For 16 crystals that contain oxygen, the formation energy and density were calculated with LDA using CP2K, and the results are collected in the table below. It should be kept in mind that the mean atomic mass follows from the formula and is therefore not an outcome of the calculations.

| crystal | structure | mean atomic mass (u) | formation energy (eV/atom) | density (g/cm³) |
|---|---|---|---|---|
| SiO2 | I4_1/amd | 20 | −2.9617 | 3.944 |
| SiGeCO6 | P2 | 23 | −1.9164 | 3.262 |
| AlGaO3 | C2/m | 29 | −2.7120 | 4.881 |
| Al3InO6 | R3 | 29 | −2.9411 | 5.244 |
| ScAlGa2O6 | R3 | 31 | −2.8598 | 5.273 |
| Y2ScAlO6 | P-6m2 | 35 | −3.7556 | 4.725 |
| LaTi2O6 | I-42m | 37 | −3.2140 | 4.951 |
| ZnCu3O4 | Pmmm | 40 | −0.8472 | 7.322 |
| ScIn3O6 | Cm | 49 | −2.2583 | 6.409 |
| GaIn3O6 | R3 | 51 | −1.8664 | 7.220 |
| Sb6C5O5 | Cm | 54 | 0.3264 | 6.454 |
| SiPbO3 | Cm | 57 | −2.0366 | 6.901 |
| InBiO3 | Pnma | 74 | −1.5083 | 9.143 |
| CdBiClO2 | P2_1/m | 78 | −1.2884 | 7.121 |
| La3InO | Pm-3m | 110 | −1.5607 | 7.269 |
| Pb5S4O | I4/mmm | 118 | −0.6288 | 8.538 |

Among these crystals, the formation energy is highest for Sb6C5O5 (0.3264 eV/atom) and lowest for Y2ScAlO6 (−3.7556 eV/atom). In most cases, a higher formation energy is accompanied by a higher density. Compared with Al3InO6, SiGeCO6 has the higher formation energy (−1.9164 eV/atom against −2.9411 eV/atom) and nevertheless the lower density (3.262 g/cm³ against 5.244 g/cm³), contrary to the tendency. Another case of this kind concerns Sb6C5O5 and InBiO3. Of the two, Sb6C5O5 has the higher formation energy, 0.3264 eV/atom as opposed to −1.5083 eV/atom, whereas its density is lower: 6.454 g/cm³ against 9.143 g/cm³ for InBiO3. The mean formation energy is −3.0671 eV/atom for the 4 crystals that contain aluminium and −1.6467 eV/atom for those that do not.